Calculations with LDA, run in GPAW 26.7.0, gave the density of states near the Fermi level and Fermi velocity of 14 crystals of two elements, which are listed in the table. The geometries came from an earlier relaxation with PBEsol. The column for mean atomic mass was filled in from the formulas, not from the calculations.

| crystal | structure | DOS within 0.2 eV of the Fermi level (states/eV per atom) | mean Fermi velocity (×10⁵ m/s) | mean atomic mass (u) |
|---|---|---|---|---|
| Cd3Au | Cu3Au type | 0.293 | 12.273 | 133.55 |
| InSb | I-4m2 | 0.407 | 11.972 | 118.29 |
| AlNi | CsCl type | 0.406 | 7.510 | 42.84 |
| HfRu | CsCl type | 0.243 | 7.122 | 139.78 |
| AlNi | R-3m | 0.383 | 6.460 | 42.84 |
| ZrNi | Cmcm | 0.683 | 3.143 | 74.96 |
| Pd2Pt | P-3m1 | 1.941 | 3.117 | 135.97 |
| FeNi3 | Cu3Au type | 0.772 | 2.789 | 57.98 |
| Co3Ir | P-6m2 | 1.344 | 2.588 | 92.25 |
| Fe2Pt | P-3m1 | 1.231 | 2.587 | 102.26 |
| V2Ni | antifluorite | 1.799 | 2.403 | 53.53 |
| Fe3Ni | Cu3Au type | 1.615 | 2.380 | 56.56 |
| NiAu | C2/m | 1.222 | 2.238 | 127.83 |
| CePt | Cmcm | 3.221 | 1.210 | 167.60 |

The Fermi velocity ranged from 1.210 ×10⁵ m/s for CePt to 12.273 ×10⁵ m/s for Cd3Au, so these two crystals had the lowest and the highest Fermi velocity in the set. The Fermi velocity and the density of states near the Fermi level mostly ran in opposite directions: crystals with a higher Fermi velocity generally showed a lower density of states near the Fermi level. Comparing Pd2Pt with NiAu went against the tendency: the Fermi velocity of Pd2Pt was higher (3.117 ×10⁵ m/s against 2.238 ×10⁵ m/s), yet its density of states near the Fermi level was higher (1.941 states/eV per atom against 1.222 states/eV per atom). Splitting the table gave a mean Fermi velocity of 2.305 ×10⁵ m/s for the 3 crystals that contain platinum and of 5.534 ×10⁵ m/s for the rest.